Table of net spin moments per atom for crystals of space group P-1 that contain fluorine

The table below gives the net spin moments per atom of 15 crystals of space group P-1 that contain fluorine, calculated with r2SCAN in VASP 6.6.1. Before these calculations, the crystal structures were relaxed with PBE+U. The mean atomic mass is not a calculated result but follows from the formula.

<table>
<tr><th>crystal</th><th>net moment per atom (μB)</th><th>mean atomic mass (u)</th></tr>
<tr><td>Sr2VMn2F12</td><td>0.65</td><td>33.18</td></tr>
<tr><td>Rb3MnF6</td><td>0.40</td><td>42.53</td></tr>
<tr><td>CsRb2CoF6</td><td>0.40</td><td>47.68</td></tr>
<tr><td>Sr2Mn2Zn5F18</td><td>0.37</td><td>35.33</td></tr>
<tr><td>Cs3NiF6</td><td>0.30</td><td>57.14</td></tr>
<tr><td>Li2VMnF10</td><td>0.29</td><td>22.12</td></tr>
<tr><td>Rb2VInF6</td><td>0.20</td><td>45.07</td></tr>
<tr><td>Hf2TlNiF11</td><td>0.13</td><td>55.27</td></tr>
<tr><td>NiCu2AgF7</td><td>0.09</td><td>38.79</td></tr>
<tr><td>Ba2Ni7F18</td><td>0.07</td><td>38.05</td></tr>
<tr><td>Sr2Ni7F18</td><td>0.07</td><td>34.37</td></tr>
<tr><td>Rb2MnFe3F10</td><td>0.06</td><td>36.46</td></tr>
<tr><td>VAg2O2F</td><td>0.00</td><td>52.95</td></tr>
<tr><td>KMnCuF6</td><td>0.00</td><td>30.17</td></tr>
<tr><td>Sr2Zn5Co2F18</td><td>0.00</td><td>35.63</td></tr>
</table>

In this table the mean atomic mass and the net spin moment per atom show no clear relation. The mean atomic mass of Sr2Mn2Zn5F18, 35.33 u, is close to that of Sr2Zn5Co2F18, 35.63 u. Their net spin moments per atom, however, are 0.37 μB and 0.00 μB. Whether every crystal listed here can actually be made is not established by these calculations. Some are known only on paper.